# Table of work function and density of states near the Fermi level for films with (11-20) faces

The table below lists work function and density of states near the Fermi level for 15 films with (11-20) faces. These are calculated values, obtained with PBE using Quantum ESPRESSO 7.5. Before these calculations, the structures had been relaxed with a different method, PBEsol.

| crystal | crystal structure | film | work function (eV) | DOS within 0.2 eV of the Fermi level (states/eV per atom) |
|---|---|---|---|---|
| NbSbF(11-20) | R3m | 7.6 Å | 4.7 | 0.62 |
| NiTeSe(11-20) | P3m1 | 7.4 Å | 4.7 | 0.64 |
| PtTeSe(11-20) | P3m1 | 9.8 Å | 4.7 | 0.29 |
| Si3C(11-20) | P3m1 | 10.1 Å | 4.6 | 0.16 |
| MoP(11-20) | WC type | 6.4 Å | 4.5 | 0.73 |
| RhRu(11-20) | R-3m | 8.0 Å | 4.4 | 1.45 |
| Ti3Cr2N5(11-20) | – | 7 Å, Cr at the surface | 4.2 | 0.37 |
| CaAlSi(11-20) | P-6m2 | 10.5 Å | 4.1 | 0.47 |
| HfMoN2(11-20) | P-6m2 | 8.9 Å | 3.9 | 0.62 |
| ZrHfN2(11-20) | P-6m2 | 9.4 Å | 3.8 | 0.51 |
| HfN(11-20) | wurtzite | 6.9 Å | 3.7 | 0.43 |
| Zr3TaW2C6(11-20) | – | 9 Å, Ta at the surface | 3.7 | 0.49 |
| ZrHfCN(11-20) | P3m1 | 9.6 Å | 3.5 | 0.44 |
| HfTiCN(11-20) | R3m | 9.4 Å | 3.3 | 0.40 |
| LuMg(11-20) | – | 10 Å, Lu at the surface | 3.2 | 1.37 |

The mean work function is 3.6 eV for the 5 crystals that contain hafnium and 4.3 eV for all the others. In this table there is no clear relation between the density of states near the Fermi level and the work function.